Here you'll find 11 point defects in crystals that contain cobalt. For each, the maximum atomic spin moment and density of states near the Fermi level were calculated with r2SCAN in the unnamed plane-wave code. These calculations start from structures that were relaxed with PBEsol beforehand.

```
crystal    crystal structure                                      defect  max. spin moment of an atom (μB)  DOS within 0.4 eV of the Fermi level (states/eV per atom)
CoRu                  P4/mmm                  Cu-doped, cell of 32 atoms                             1.528                                                       1.18
AlCo                    C2/m         Co-on-Al antisite, cell of 36 atoms                             1.990                                                       0.61
Co                       hcp                                    2.78% Zn                             1.845                                                       0.81
Co4Cu3                  P3m1                                    16.7% Ni                             1.924                                                       0.65
CoNiPt2                 Cmmm  Pt vacancy (site 1 of 2), cell of 31 atoms                             2.221                                                       0.89
HfCoNiSi2               C2/m                  Zn-doped, cell of 30 atoms                             0.773                                                       0.43
TaCo6Mo                P-6m2                  Ni-doped, cell of 24 atoms                             0.778                                                       0.63
CoAg                    R-3m         Co-on-Ag antisite, cell of 32 atoms                             2.044                                                       0.64
LiCo2               P6_3/mmc                                    4.17% Ni                             1.952                                                       0.68
Mn2Co2N                 Cmmm                   O-doped, cell of 25 atoms                             2.676                                                       0.60
Co3W                P6_3/mmc                 W vacancy, cell of 23 atoms                             1.343                                                       0.77
```

There is no clear connection between the maximum atomic spin moment and the density of states near the Fermi level for these crystals. Among these, O-doped Mn2Co2N has the largest maximum atomic spin moment (2.676 μB) and Zn-doped HfCoNiSi2 has the smallest maximum atomic spin moment (0.773 μB).